This table collects calculated formation energy, density and volume per atom for 6 crystals that contain nitrogen, obtained with optB86b-vdW in VASP. Values of mean atomic mass follow from each formula and are not outputs of the calculations. It is not clear from calculations of this kind whether all of these crystals can be made. Some are known only on paper.

| crystal | structure | formation energy (eV/atom) | density (g/cm³) | mean atomic mass (u) | volume per atom (Å³) |
|---|---|---|---|---|---|
| Ti3Mo3C2N4 | P3m1 | -0.93 | 7.1 | 42.6 | 10.04 |
| TiAlCN | P3m1 | -0.90 | 3.8 | 25.2 | 11.07 |
| Hf3Mo3C2N4 | P3m1 | -0.82 | 11.2 | 75.3 | 11.14 |
| Zr3Mo3C2N4 | P3m1 | -0.79 | 7.8 | 53.5 | 11.35 |
| ZrN | NiAs type | -1.94 | 7.3 | 52.6 | 11.99 |
| HfTi2MoN4 | Pmm2 | -1.54 | 8.8 | 53.3 | 10.10 |

The density ranges from 3.8 g/cm³ for TiAlCN to 11.2 g/cm³ for Hf3Mo3C2N4. The density generally follows the mean atomic mass: a higher mean atomic mass mostly comes with a higher density. Zr3Mo3C2N4 has a higher mean atomic mass than HfTi2MoN4 (53.5 u against 53.3 u), yet its density is lower: 7.8 g/cm³ against 8.8 g/cm³. The atoms of Zr3Mo3C2N4 take up more room than those of HfTi2MoN4, with 11.35 Å³ against 10.10 Å³ per atom. That is why it is less dense despite its heavier atoms, since density is mean atomic mass over volume per atom. Replacing one element by the next in its group raises the density at each step: Ti3Mo3C2N4 7.1 g/cm³, Zr3Mo3C2N4 7.8 g/cm³, Hf3Mo3C2N4 11.2 g/cm³. For the 3 crystals that contain titanium, the mean density comes to 6.6 g/cm³. The remaining crystals average 8.8 g/cm³.